Below are volume per atom, density and minimum direct gap of 20 crystals that contain germanium. None of the values is measured. They were computed in the unnamed plane-wave code with r2SCAN+rVV10. The results do not establish that every crystal can be made. Some exist only on paper.

| crystal | volume per atom (Å³) | density (g/cm³) | minimum direct gap (eV) |
|---|---|---|---|
| GeS2 (P6_222) | 28.77 | 2.6 | 1.339 |
| Si2Ge (I-4m2) | 20.78 | 3.4 | 0.747 |
| Sc2Ge2Se2S3 (P3m1) | 21.65 | 4.2 | 1.014 |
| SiGe (zinc blende) | 21.16 | 4.0 | 2.225 |
| GeBi4Te7 (P-3m1) | 33.47 | 7.4 | 0.782 |
| ZrGe3O8 (Cmmm) | 10.14 | 6.0 | 2.697 |
| Ge3N4 (P6_3/m) | 12.26 | 5.3 | 2.691 |
| HfGeO4 (I4_1/a) | 10.25 | 8.5 | 5.155 |
| GeBiSbTe4 (R3m) | 31.85 | 6.8 | 0.392 |
| SiGe (Imm2) | 21.19 | 3.9 | 1.302 |
| MgSiGe2O5 (P3m1) | 12.97 | 4.0 | 0.440 |
| GeO2 (C222_1) | 15.60 | 3.7 | 4.224 |
| ZnGeO3 (Pnma) | 9.19 | 6.7 | 2.823 |
| Ge3SnO8 (Pmmm) | 9.96 | 6.5 | 2.011 |
| Si3Ge3N8 (Cc) | 11.30 | 4.3 | 4.153 |
| Ge3PbO8 (Cmmm) | 10.32 | 7.4 | 1.108 |
| GeTe (Pnma) | 26.96 | 6.2 | 0.395 |
| GeBi3SbTe7 (P3m1) | 33.01 | 7.2 | 0.651 |
| SiGe2SnO8 (Cmm2) | 9.51 | 6.1 | 2.716 |
| NaGe2N3 (Cmc2_1) | 12.10 | 4.8 | 3.259 |

For minimum direct gap, HfGeO4 leads with 5.155 eV. GeBiSbTe4 comes last with 0.392 eV. The minimum direct gap and the volume per atom tend to move in opposite directions. Crystals with a larger minimum direct gap mostly have a smaller volume per atom.

GeO2 and Ge3SnO8 form an exception. GeO2 has a larger minimum direct gap (4.224 eV against 2.011 eV). Its volume per atom is larger all the same (15.60 Å³ against 9.96 Å³). Split the table by whether the crystals contain tellurium. The 4 that do average 0.555 eV in minimum direct gap. The rest average 2.369 eV.